We calculated the volume per atom and density of 10 crystals that contain germanium with PET-MAD-S 1.6. The runs were done in UPET. The table shows the results. The calculations do not give the mean atomic mass. The formula does.

| crystal | structure | volume per atom (Å³) | mean atomic mass (u) | density (g/cm³) |
|---|---|---|---|---|
| SiGe3O8 | C2 | 14.573 | 31.2 | 3.6 |
| MgGa2GeN4 | I-4 | 11.523 | 36.6 | 5.3 |
| ZnGeS2 | R-3m | 18.020 | 50.5 | 4.7 |
| ZrSi3Ge4 | P3m1 | 23.098 | 58.2 | 4.2 |
| TiGe | NiAs type | 17.852 | 60.2 | 5.6 |
| VWSi3Ge | Cm | 13.340 | 65.3 | 8.1 |
| Sr3Ge2As4 | P2_1/c | 27.600 | 78.6 | 4.7 |
| PdGe | P6_3/mmc | 20.172 | 89.5 | 7.4 |
| Ga5GePb2 | P3m1 | 24.914 | 104.5 | 7.0 |
| Ge2SnTe3 | I4/mmm | 28.712 | 107.8 | 6.2 |

The volume per atom is largest for Ge2SnTe3 (28.712 Å³) and smallest for MgGa2GeN4 (11.523 Å³). The mean atomic mass and the volume per atom tend to rise together. A higher mean atomic mass mostly goes with a larger volume per atom. VWSi3Ge is an exception. Its mean atomic mass is higher than that of ZnGeS2 (65.3 u against 50.5 u). But its volume per atom is smaller: 13.340 Å³ against 18.020 Å³.